Calculated effective electron mass, formation energy and minimum direct gap for crystals that contain aluminium

The table below lists the effective electron mass, formation energy and minimum direct gap of 9 crystals that contain aluminium, calculated with PBE in VASP.

| crystal | electron mass (mₑ) | formation energy (eV/atom) | minimum direct gap (eV) |
|---|---|---|---|
| Al5InSb6 (P31m) | 0.15 | -0.15 | 0.79 |
| Al5SbAs3P3 (Cm) | 0.45 | -0.36 | 1.13 |
| Al3GaInAs5 (R3m) | 0.05 | -0.39 | 0.33 |
| Al2Ga2AsP3 (Cm) | 0.14 | -0.48 | 1.23 |
| ScAlIn2N4 (P4mm) | 0.13 | -0.50 | 0.76 |
| YAl2InN4 (Cmmm) | 0.15 | -0.61 | 1.24 |
| ScAlAs2 (P3m1) | 0.74 | -0.62 | 1.64 |
| YAlGaN3 (P2_1) | 0.69 | -1.11 | 2.59 |
| YAlO3 (R3) | 0.53 | -3.17 | 4.24 |

Where a crystal has a larger minimum direct gap than another, its effective electron mass is in most cases larger as well. An exception is found for YAlO3 and ScAlAs2: YAlO3 has the larger minimum direct gap of the two (4.24 eV against 1.64 eV), yet its effective electron mass is smaller (0.53 mₑ against 0.74 mₑ). The largest minimum direct gap in the table is found for YAlO3 (4.24 eV), and the smallest minimum direct gap for Al3GaInAs5 (0.33 eV). Of the crystals listed, 3 contain yttrium. Their mean minimum direct gap is 2.69 eV, against 0.98 eV for the remainder.